**Crystals that contain nitrogen: bulk modulus, Young's modulus and density**

The table below lists bulk modulus, Young's modulus and density for 15 crystals that contain nitrogen, all calculated with SevenNet-0 in SevenNet 0.13.0.

```
crystal,structure,bulk modulus (GPa),Young's modulus (GPa),density (g/cm³)
HfW3Mo2N6,C2/m,369,336.19,13.4
VMo2N3,P-3m1,368,379.60,8.1
Hf2Ti3TaN6,Cm,290,273.07,10.0
HfTiN2,Pmmn,290,294.34,9.8
TaNbVN3,P-6,257,154.71,9.3
Hf3Mo3C2N4,P-3m1,248,231.97,11.0
ScGa3N4,Pm-3m,222,310.48,6.2
Sc6GaN7,C2/m,200,275.47,4.6
Y2Sc4Al3InN10,C2/m,196,255.01,5.0
Y3GaN4,R-3m,156,120.66,6.0
Hf2AlN,R-3m,154,137.98,10.4
ZrPbN2,R-3m,152,136.19,8.9
MgGeN2,P2_1/c,129,157.92,4.1
CdSiSbN,P3m1,57,32.68,5.5
Sr2NF,R-3m,56,68.26,4.5
```

Roughly speaking, Young's modulus follows bulk modulus: a higher bulk modulus mostly goes with a higher Young's modulus. Hf2Ti3TaN6 and ScGa3N4 don't fit this. The bulk modulus of Hf2Ti3TaN6 is higher (290 GPa vs. 222 GPa), but its Young's modulus of 273.07 GPa is lower than the 310.48 GPa of ScGa3N4. Likewise for TaNbVN3 and Sc6GaN7: with 257 GPa against 200 GPa, TaNbVN3 has the higher bulk modulus, yet TaNbVN3 is the one whose Young's modulus is lower (154.71 GPa vs. 275.47 GPa). VMo2N3 comes out with the highest Young's modulus, 379.60 GPa. The lowest Young's modulus belongs to CdSiSbN, at 32.68 GPa. Among the crystals, 3 contain molybdenum. Their mean Young's modulus is 315.92 GPa, against 184.73 GPa for the remaining ones.